Films with (111) faces: mean nearest-neighbour distance and work function

Here we look at 8 films with (111) faces. For each one, LDA calculations in Quantum ESPRESSO gave the mean nearest-neighbour distance and work function shown in the table.

```
crystal	crystal structure	film	mean nearest-neighbour distance (Å)	work function (eV)
Ni(111)	fcc	7.9 Å	2.4027	5.5
Ru(111)	–	13 Å, Ru at the surface	2.5998	5.4
Nb(111)	bcc	5.6 Å	2.6030	3.9
Au3Pt2(111)	–	12 Å, Pt at the surface	2.7990	6.2
Al(111)	fcc	16.2 Å	2.8162	4.2
Ag3Hg(111)	Cu3Au type	7.1 Å	2.8523	4.8
Au(111)	fcc	11.7 Å	2.8534	5.7
YSn3(111)	Cu3Au type	10.6 Å	3.1085	4.1
```

Sorting by mean nearest-neighbour distance does not sort the crystals by work function in any clear way, so the two seem unrelated in this table. The largest work function in the table belongs to Au3Pt2(111) (6.2 eV), the smallest to Nb(111) (3.9 eV). With 2.7990 Å and 2.8162 Å, Au3Pt2(111) and Al(111) are close in mean nearest-neighbour distance, yet their work function is quite different, 6.2 eV and 4.2 eV.